## Computed degree of spin polarisation near the Fermi level, net spin moment per atom and density of states near the Fermi level of crystals that contain selenium

Below you find the degree of spin polarisation near the Fermi level, net spin moment per atom and density of states near the Fermi level for 10 crystals that contain selenium. The numbers are calculated values. We used PBE in SIESTA. We did not relax the structures with the same method. That step was done with PBE+D3(BJ). Unlike the other columns, the mean atomic mass depends only on the formula.

| crystal | structure | mean atomic mass (u) | degree of spin polarisation (%) | net moment per atom (μB) | DOS within 0.2 eV of the Fermi level (states/eV per atom) |
|---|---|---|---|---|---|
| VAgP2Se6 | C2 | 69.46 | 99.7 | 0.20 | 0.5 |
| VSnSe4 | P-3m1 | 80.92 | 70.3 | 0.19 | 0.5 |
| VPd2Te4Se2 | P3m1 | 103.57 | 48.8 | 0.19 | 0.6 |
| ZrVSe2S2 | P-3m1 | 60.70 | 64.6 | 0.18 | 0.4 |
| TiVSe3S | Pm | 61.30 | 48.8 | 0.17 | 0.5 |
| VSnSe4 | P2/m | 80.92 | 53.2 | 0.15 | 0.6 |
| NbVSe2S2 | P3m1 | 60.99 | 16.6 | 0.15 | 0.6 |
| VSnSe3S | Pm | 73.10 | 55.5 | 0.14 | 0.5 |
| VInSe4 | P2/m | 80.27 | 35.8 | 0.09 | 0.6 |
| ReMoSe2S2 | P-6m2 | 84.04 | 3.1 | 0.04 | 0.5 |

The net spin moment per atom spans a range from 0.04 μB for ReMoSe2S2 to 0.20 μB for VAgP2Se6. Compare the degree of spin polarisation near the Fermi level with the net spin moment per atom. On the whole, a higher degree of spin polarisation near the Fermi level comes with a larger net spin moment per atom. Compare VSnSe3S with VPd2Te4Se2. The degree of spin polarisation near the Fermi level is 55.5 % for VSnSe3S and 48.8 % for VPd2Te4Se2. By the tendency, you would expect the opposite of what we find: the net spin moment per atom of VSnSe3S is smaller, 0.14 μB against 0.19 μB.